### Table of calculated Drude plasma energy, electron mean free path at 300 K and lattice parameter a for crystals with the half-Heusler structure

The table below lists the Drude plasma energy, electron mean free path at 300 K and lattice parameter a of 13 crystals with the half-Heusler structure, calculated with r2SCAN in the unnamed plane-wave code.

| crystal | Drude plasma energy (eV) | electron mean free path at 300 K (nm) | a (Å) |
|---|---|---|---|
| InNiSb | 5.084 | 13 | 6.2177 |
| CoPtSi | 6.296 | 23 | 5.4645 |
| AlCuAg | 9.317 | 12 | 5.8667 |
| AlGaAu | 8.040 | 14 | 6.0306 |
| InNiSn | 6.915 | 18 | 6.1678 |
| MgCuSn | 7.105 | 19 | 6.1788 |
| MgAuSn | 6.747 | 17 | 6.4414 |
| AlCuRh | 5.510 | 5 | 5.6403 |
| MgZnSn | 4.411 | 18 | 6.3762 |
| InAuSn | 6.691 | 11 | 6.6344 |
| MgNiSb | 5.891 | 13 | 6.0332 |
| PtRhSi | 7.169 | 29 | 5.6202 |
| ZnNiSb | 6.778 | 13 | 5.8818 |

Sorting the crystals by electron mean free path at 300 K does not bring out any consistent trend in the Drude plasma energy. The longest electron mean free path at 300 K in the table belongs to PtRhSi (29 nm), the shortest to AlCuRh (5 nm).